# Crystals of space group Cmmm that contain selenium: lattice parameter b and lattice parameter a

The calculations cover 7 crystals of space group Cmmm that contain selenium. They were run with CHGNet 0.3.0 in the chgnet package. The table collects the resulting lattice parameter b and lattice parameter a. Mean atomic mass needs no calculation of the crystal. The formula fixes it.

| crystal | b (Å) | a (Å) | mean atomic mass (u) |
|---|---|---|---|
| SnPb3Se4 | 12.36 | 8.700 | 132 |
| HfSnSe4 | 9.41 | 8.964 | 102 |
| NbFeSe2O2 | 9.18 | 6.901 | 56 |
| NbGaSe2O2 | 9.13 | 6.899 | 59 |
| NbAlSe2O2 | 8.93 | 6.412 | 52 |
| TaVSe4 | 8.92 | 8.707 | 91 |
| NbVSe4 | 8.89 | 8.730 | 77 |

A higher mean atomic mass usually means a larger lattice parameter a in this table. The link is a tendency, not an exact one. One exception is SnPb3Se4 against NbVSe4. SnPb3Se4 has the higher mean atomic mass (132 u against 77 u). Yet its lattice parameter a is smaller: 8.700 Å against 8.730 Å.

Consider the 3 crystals that contain oxygen. Their lattice parameter a averages 6.737 Å. For all other crystals, the average is 8.775 Å. The largest lattice parameter a in the table is that of HfSnSe4. The smallest is that of NbAlSe2O2.